Crystals that contain oxygen compared by degree of spin polarisation near the Fermi level, maximum atomic spin moment and density of states near the Fermi level

The following table brings together 6 crystals that contain oxygen, with degree of spin polarisation near the Fermi level, maximum atomic spin moment and density of states near the Fermi level for each, as calculated with rSCAN in the program VASP 6.6.1.

```
crystal,structure,degree of spin polarisation (%),max. spin moment of an atom (μB),DOS within 0.2 eV of the Fermi level (states/eV per atom)
TiSbO3,P4mm,78.68,0.735,0.2
SrCoO3,cubic perovskite,70.15,2.124,0.6
LiCoO2,P4/mmm,25.69,2.535,0.4
BaZrFe2O6,P4/mmm,62.69,3.478,0.5
CoO,rock salt,99.52,2.686,1.8
BaSrRu2O6,Imm2,84.67,1.402,0.2
```

Broadly speaking, a larger maximum atomic spin moment goes hand in hand with a higher density of states near the Fermi level in this table. Not every crystal follows suit. Although LiCoO2 exceeds SrCoO3 in maximum atomic spin moment, with 2.535 μB against 2.124 μB, its density of states near the Fermi level of 0.4 states/eV per atom is lower than that of SrCoO3, which is 0.6 states/eV per atom. The 3 crystals in the table that contain cobalt have a mean density of states near the Fermi level of 0.9 states/eV per atom, compared with 0.3 states/eV per atom for the rest.